**Films that contain sulfur: calculated mean nearest-neighbour distance and electron affinity**

Calculations with PBEsol in VASP 6.6.1 were carried out for 10 films that contain sulfur, and the resulting mean nearest-neighbour distance and electron affinity are collected below.

```json
[
  {"crystal": "PtS(101)", "crystal structure": "–", "film": "9 Å, S at the surface", "mean nearest-neighbour distance (Å)": 2.261, "electron affinity (eV)": 5.1},
  {"crystal": "Cd4HgS5(11-20)", "crystal structure": "R3m", "film": "4.1 Å", "mean nearest-neighbour distance (Å)": 2.449, "electron affinity (eV)": 4.0},
  {"crystal": "PbSnS2(010)", "crystal structure": "Amm2", "film": "4.1 Å", "mean nearest-neighbour distance (Å)": 2.614, "electron affinity (eV)": 3.6},
  {"crystal": "Cu2SiSeS2(010)", "crystal structure": "Imm2", "film": "5.5 Å", "mean nearest-neighbour distance (Å)": 2.172, "electron affinity (eV)": 4.2},
  {"crystal": "NiS(101)", "crystal structure": "P4_2/mmc", "film": "8.5 Å", "mean nearest-neighbour distance (Å)": 2.120, "electron affinity (eV)": 5.2},
  {"crystal": "MgS(110)", "crystal structure": "rock salt", "film": "3.7 Å", "mean nearest-neighbour distance (Å)": 2.383, "electron affinity (eV)": 3.3},
  {"crystal": "Pb5Te2Se2S(11-20)", "crystal structure": "R3m", "film": "6.6 Å", "mean nearest-neighbour distance (Å)": 2.799, "electron affinity (eV)": 4.1},
  {"crystal": "Sb2AsS2(110)", "crystal structure": "C2/m", "film": "7.3 Å", "mean nearest-neighbour distance (Å)": 2.474, "electron affinity (eV)": 4.2},
  {"crystal": "ZnS(001)", "crystal structure": "P4_2/mnm", "film": "3.8 Å", "mean nearest-neighbour distance (Å)": 2.190, "electron affinity (eV)": 3.2},
  {"crystal": "CdS(001)", "crystal structure": "rock salt", "film": "16.2 Å", "mean nearest-neighbour distance (Å)": 2.666, "electron affinity (eV)": 5.0}
]
```

Within this set, the mean nearest-neighbour distance cannot be inferred from the electron affinity, as no clear relation between them is seen. The largest mean nearest-neighbour distance in the table is found for Pb5Te2Se2S(11-20) (2.799 Å), the smallest for NiS(101) (2.120 Å).